The table lists defect formation energy, outward shift of the neighbours and maximum shift of a host atom for 21 germanium vacancies. All values were calculated with SevenNet-0 in SevenNet.

| crystal | crystal structure | defect | defect formation energy (eV) | mean outward shift of neighbours (Å) | max. shift of a host atom (Å) |
|---|---|---|---|---|---|
| Si5Ge6Sn | P3m1 | Ge vacancy (site 1 of 6), cell of 35 atoms | 1.770 | -0.65 | 2.2 |
| Si3Ge4 | R3m | Ge vacancy (site 1 of 8), cell of 41 atoms | 1.580 | -0.64 | 2.2 |
| SiGe3 | P3m1 | Ge vacancy (site 5 of 9), cell of 35 atoms | 1.355 | -0.60 | 2.1 |
| SiGe5Sn2 | R3m | Ge vacancy (site 1 of 5), cell of 31 atoms | -0.211 | -0.55 | 2.1 |
| Si2Ge13Sn | P3m1 | Ge vacancy (site 8 of 13), cell of 63 atoms | 0.562 | -0.40 | 0.4 |
| SiGe3Sn2 | P3m1 | Ge vacancy (next to 1 Ge and 3 Sn), cell of 23 atoms | 0.547 | -0.38 | 0.4 |
| Si5Ge2 | R-3m | Ge vacancy (next to 1 Ge and 3 Si), cell of 41 atoms | 2.129 | -0.29 | 0.4 |
| Si13Ge3 | Cm | Ge vacancy (site 1 of 3), cell of 31 atoms | 2.055 | -0.24 | 0.3 |
| Si7Ge3 | Imm2 | Ge vacancy (site 1 of 2), cell of 29 atoms | 2.421 | -0.28 | 0.3 |
| Si4Ge | R3m | Ge vacancy (site 1 of 2), cell of 29 atoms | 2.276 | -0.28 | 0.3 |
| Si3Ge2 | C2/m | Ge vacancy (next to 1 Ge and 3 Si), cell of 29 atoms | 2.282 | -0.25 | 0.3 |
| Mg2SiGeO6 | R3 | Ge vacancy, cell of 39 atoms | 10.002 | 0.17 | 0.3 |
| MgGeO3 | R32 | Ge vacancy, cell of 39 atoms | 9.783 | 0.21 | 0.3 |
| NiPdSiGe | P2_1/m | Ge vacancy, cell of 31 atoms | 1.213 | -0.03 | 0.3 |
| MoSiGe | I4mm | Ge vacancy, cell of 26 atoms | 0.629 | -0.03 | 0.2 |
| ZrHfGe2O8 | I-4 | Ge vacancy (site 2 of 2), cell of 23 atoms | 10.893 | 0.19 | 0.2 |
| Ge2SiN4 | Pm | Ge vacancy (site 1 of 4), cell of 41 atoms | 8.511 | 0.00 | 0.2 |
| SiGe3O8 | C2/m | Ge vacancy (site 1 of 2), cell of 47 atoms | 11.534 | 0.07 | 0.2 |
| SiGeO4 | Cmmm | Ge vacancy, +1.6% biaxial strain in the (001) plane, cell of 23 atoms | 10.650 | 0.10 | 0.2 |
| LaAuGe | P6_3mc | Ge vacancy, cell of 23 atoms | 1.486 | -0.16 | 0.2 |
| Nb3Ge | Pm-3n | Ge vacancy, cell of 31 atoms | 3.510 | 0.02 | 0.1 |

Of all entries, the Ge vacancy in SiGe3O8 has the highest defect formation energy (11.534 eV) and the Ge vacancy in SiGe5Sn2 the lowest (-0.211 eV). As a rule, the entries with a larger outward shift of the neighbours are also those with a higher defect formation energy. Compare the Ge vacancy in MoSiGe with the Ge vacancy in Si5Ge2. The Ge vacancy in MoSiGe has the larger outward shift of the neighbours, -0.03 Å against -0.29 Å, and still its defect formation energy of 0.629 eV is lower than the 2.129 eV of the Ge vacancy in Si5Ge2. For the 5 entries that contain oxygen, the mean defect formation energy comes to 10.572 eV, while the rest come to 2.007 eV.

All defects are neutral. Their energies refer to atoms exchanged with the pure elements.